Calculated mean nearest-neighbour distance and density for crystals of three elements

For 11 crystals of three elements, the mean nearest-neighbour distance and density were calculated with rev-vdW-DF2 using Quantum ESPRESSO. The values are given below. Unlike the other columns, the mean atomic mass is taken from the formula rather than from the calculations.

| crystal | structure | mean nearest-neighbour distance (Å) | density (g/cm³) | mean atomic mass (u) |
|---|---|---|---|---|
| SnPbBr4 | P2/m | 3.024 | 5.12 | 108 |
| Sn2Te3Se | P-6m2 | 3.010 | 6.49 | 117 |
| InAuSi | I4mm | 2.828 | 9.42 | 113 |
| CoAuSb4 | C2/m | 2.780 | 8.98 | 124 |
| TiMo3Te8 | P-6m2 | 2.749 | 7.23 | 113 |
| Mg4Se3S | Pm-3m | 2.701 | 3.86 | 46 |
| Ge3SnSe4 | Pm | 2.598 | 5.52 | 82 |
| Al2TeSe | R3m | 2.565 | 3.83 | 65 |
| CdHgS2 | P-6m2 | 2.490 | 5.46 | 94 |
| SiPbC2 | P-6m2 | 2.006 | 5.87 | 65 |
| AlB4N5 | Cm | 1.469 | 2.50 | 14 |

Density and mean atomic mass follow each other loosely: the crystals with a higher density are mostly those with a higher mean atomic mass. A counterexample is given by SiPbC2 and SnPbBr4. Although SiPbC2 has the higher density (5.87 g/cm³ against 5.12 g/cm³), a lower mean atomic mass is obtained for it (65 u against 108 u). That SnPbBr4 is less dense than SiPbC2 despite its heavier atoms comes down to volume. Each atom of SnPbBr4 occupies 34.87 Å³, each atom of SiPbC2 only 18.33 Å³, and since density is mean atomic mass over volume per atom, this difference decides the result.